The maximum atomic spin moments of crystals that contain tin

We calculate the maximum atomic spin moments of 12 crystals that contain tin with PBE in FLEUR, and the following table reports the results. A relaxation with PBEsol precedes these calculations and fixes the crystal structures. The formula of each crystal fixes its mean atomic mass, so this column is not a computed result.

| crystal | max. spin moment of an atom (μB) | mean atomic mass (u) |
|---|---|---|
| CoRu2Sn (P4_2/mmc) | 1.99 | 94.95 |
| CoCu2Ag3Sn2 (R3m) | 1.39 | 93.38 |
| Co3Ag3Sn2 (Pmm2) | 1.43 | 92.23 |
| MnAl2ReSn2 (P-4m2) | 2.68 | 88.76 |
| FeNiSn2 (P6/mmm) | 1.84 | 87.99 |
| Co3CuAg2Sn2 (Pmm2) | 1.23 | 86.69 |
| Co3Cu2AgSn2 (Pmm2) | 1.29 | 81.15 |
| Co3Sn2S2 (R-3m) | 0.28 | 68.33 |
| Fe13Sn3 (Pm-3m) | 2.63 | 67.63 |
| Mn3Ga2Co6Sn (P-3m1) | 2.76 | 64.71 |
| Cr4Sn2CN (P-3m1) | 0.85 | 58.93 |
| Fe2SnPbO6 (Fm-3m) | 2.72 | 53.36 |

The maximum atomic spin moment does not follow the mean atomic mass in any evident way here. Consider Co3Sn2S2 and Fe13Sn3. Their mean atomic mass nearly coincides at 68.33 u and 67.63 u, while the maximum atomic spin moment takes the distinct values 0.28 μB and 2.63 μB.

Not every crystal in this set is known to be makeable, since calculations of this kind do not decide the question. Some exist only on paper.